### Table of elastic constant C33, elastic constant C12, elastic constant C11 and shear modulus for crystals of space group P-3m1

We consider 11 crystals of space group P-3m1. For each of them, elastic constant C33, elastic constant C12, elastic constant C11 and shear modulus were calculated with PBE+D3(BJ), using VASP.

| crystal | C33 (GPa) | C12 (GPa) | C11 (GPa) | shear modulus (GPa) |
|---|---|---|---|---|
| ZrTiSe4 | 58 | 22 | 108.5 | 28 |
| ZrHfSe4 | 48 | 24 | 118.1 | 27 |
| GaInTeSe | 41 | 19 | 63.4 | 16 |
| BiSe | 49 | 29 | 81.2 | 22 |
| BiTe | 55 | 19 | 77.8 | 25 |
| ZrSnTe4 | 46 | 22 | 72.0 | 14 |
| PtSeS | 50 | 64 | 208.4 | 47 |
| ZrHf3Se8 | 47 | 24 | 119.8 | 27 |
| Ga2SeS | 39 | 26 | 100.9 | 20 |
| GaInSe2 | 36 | 22 | 73.9 | 16 |
| Sc2Zn2S5 | 80 | 41 | 135.3 | 31 |

Next we compare the shear modulus with the elastic constant C33. Crystals with a higher shear modulus mostly have a higher elastic constant C33 as well. PtSeS and ZrTiSe4 run against this tendency. Although PtSeS has the higher shear modulus (47 GPa, compared with 28 GPa for ZrTiSe4), its elastic constant C33 of 50 GPa is lower than the 58 GPa of ZrTiSe4.